### Computed effective electron mass and band gap for crystals of space group P-3m1 that contain oxygen

For 16 crystals of space group P-3m1 that contain oxygen, the table gives the effective electron mass and band gap as obtained from r2SCAN calculations carried out with VASP 6.6.1. Unlike the other columns, the mean atomic mass needs no calculation. It is fixed by the formula alone.

```
crystal     electron mass (mₑ)  band gap (eV)  mean atomic mass (u)
GaAg2BiO4                 0.39            0.9                    70
YScAl2O6                  0.44            4.7                    28
Ba3MgNb2O9                0.80            3.3                    51
Y2CuAgO4                  1.19            2.3                    52
Ca3SeO2                   0.50            1.7                    39
BaSr2O3                   0.54            3.2                    60
HfTi2Pb3O9                0.74            2.5                    69
BaSr2Zr3O9                0.51            3.8                    49
Ba3Hf2SnO9                0.76            4.9                    69
Sc2O3                     0.93            3.9                    28
LaYAl2O6                  0.41            4.2                    38
GaAu2BiO4                 0.46            0.6                    92
Ba2MgO3                   0.58            2.5                    58
Sr2CaO3                   0.53            3.8                    44
Ba2CaHf3O9                0.49            4.2                    66
Mg2GeO4                   0.40            4.2                    26
```

- The effective electron mass ranges from 0.39 mₑ for GaAg2BiO4 to 1.19 mₑ for Y2CuAgO4.
- Between the mean atomic mass and the effective electron mass there is no clear relation in this table.
- GaAg2BiO4 and HfTi2Pb3O9 have nearly the same mean atomic mass (70 u and 69 u), but clearly different values of effective electron mass, 0.39 mₑ and 0.74 mₑ.